Calculated band gap, ionisation energy and electron affinity of films with (010) faces

The band gap, ionisation energy and electron affinity of 13 films with (010) faces were computed with SIESTA, using PBE+D3, and are shown in the following table. All structures come from a preceding relaxation carried out with PBE.

| crystal | crystal structure | film | band gap (eV) | ionisation energy (eV) | electron affinity (eV) |
|---|---|---|---|---|---|
| Cs2BrCl(010) | C2/m | 10.2 Å | 4.180 | 4.983 | 0.803 |
| Zn2Cd3TeSe4(010) | Cm | 4.3 Å | 2.326 | 5.638 | 3.312 |
| Mg4CdO5(010) | Immm | 6.6 Å | 2.186 | 4.864 | 2.678 |
| AlInO3(010) | Cc | 6.1 Å | 2.017 | 6.366 | 4.349 |
| AlGaInAs3(010) | Cm | 4.2 Å | 1.859 | 5.258 | 3.400 |
| ZnCdHgS3(010) | Cm | 6.1 Å | 1.827 | 5.665 | 3.838 |
| Ca2PbO4(010) | Pbam | 5.0 Å | 1.695 | 4.760 | 3.065 |
| GaAlP2(010) | Pmc2_1 | 6.7 Å | 1.634 | 5.477 | 3.843 |
| GaAlN2(010) | Cm | 4.8 Å | 1.578 | 5.363 | 3.785 |
| AlGa3S6(010) | Cm | 3.7 Å | 1.384 | 5.456 | 4.071 |
| Cd3TeSeS(010) | Imm2 | 8.8 Å | 1.333 | 5.429 | 4.097 |
| Al2AsP(010) | Cm | 7.9 Å | 1.284 | 5.393 | 4.110 |
| Au2S3(010) | Fdd2 | 10.8 Å | 0.217 | 5.124 | 4.906 |

As a rule, the band gap is smaller where the electron affinity is larger, though the rule is not strict. Compare AlInO3(010) with GaAlN2(010). The electron affinity of AlInO3(010) is larger (4.349 eV against 3.785 eV), while its band gap is larger (2.017 eV against 1.578 eV), contrary to the tendency. The electron affinity ranges from 0.803 eV for Cs2BrCl(010) to 4.906 eV for Au2S3(010).